Shown below are 8 crystals of space group R-3m with their minimum direct gap, effective electron mass and mean nearest-neighbour distance. All values were calculated with r2SCAN+rVV10 using VASP.

| crystal | minimum direct gap (eV) | electron mass (mₑ) | mean nearest-neighbour distance (Å) |
|---|---|---|---|
| ZrNCl | 2.4 | 0.807 | 2.34 |
| ScInN2 | 3.0 | 0.720 | 2.27 |
| SnPbCl4 | 3.0 | 0.703 | 2.88 |
| LiInS2 | 2.3 | 0.464 | 2.64 |
| LiYSe2 | 3.1 | 0.433 | 2.83 |
| ScAlN2 | 3.0 | 0.382 | 2.11 |
| GaInN2 | 1.2 | 0.256 | 2.19 |
| Tl2O | 0.9 | 0.171 | 2.53 |

The mean nearest-neighbour distance ranges from 2.11 Å for ScAlN2 to 2.88 Å for SnPbCl4. Knowing the minimum direct gap of a crystal in this table says little about its mean nearest-neighbour distance.